**Computed minimum optical phonon frequency, elastic constant C12 and Debye temperature of crystals that contain aluminium**

The table lists 13 crystals that contain aluminium with their minimum optical phonon frequency, elastic constant C12 and Debye temperature. All values were calculated with PBEsol in VASP.

| crystal | structure | min. optical phonon at Γ (cm⁻¹) | C12 (GPa) | elastic Debye temperature (K) |
|---|---|---|---|---|
| Al2NiCu | P-6m2 | 116.2 | 91.6 | 492.46 |
| ZnAl2Te4 | I-4 | 60.6 | 24.2 | 217.93 |
| TiAlCoRh | P4mm | 163.3 | 186.1 | 446.37 |
| ZrAl2 | P6/mmm | 141.8 | 73.5 | 502.14 |
| ScAlP2 | P4/mmm | 60.6 | 73.4 | 538.87 |
| TiAlIrRu | P4mm | 145.4 | 221.9 | 425.93 |
| Al3CuPt | P3m1 | 115.9 | 92.7 | 425.19 |
| Al5Mo | P6_322 | 148.7 | 65.0 | 646.26 |
| AlIr2W | P4/mmm | 114.3 | 129.4 | 432.87 |
| AlPtMo6 | Pm-3 | 126.2 | 144.6 | 461.01 |
| Al2Cu | CdI2 type | 161.5 | 60.1 | 480.25 |
| Al4CoRh2Ru | P4mm | 100.7 | 133.8 | 561.24 |
| LuAlNiRe | F-43m | 143.0 | 130.2 | 265.90 |

The elastic constant C12 is almost equal for ZrAl2 (73.5 GPa) and ScAlP2 (73.4 GPa). The minimum optical phonon frequency is 141.8 cm⁻¹ for ZrAl2 and 60.6 cm⁻¹ for ScAlP2. In this table, the minimum optical phonon frequency does not follow the elastic constant C12 in any clear way.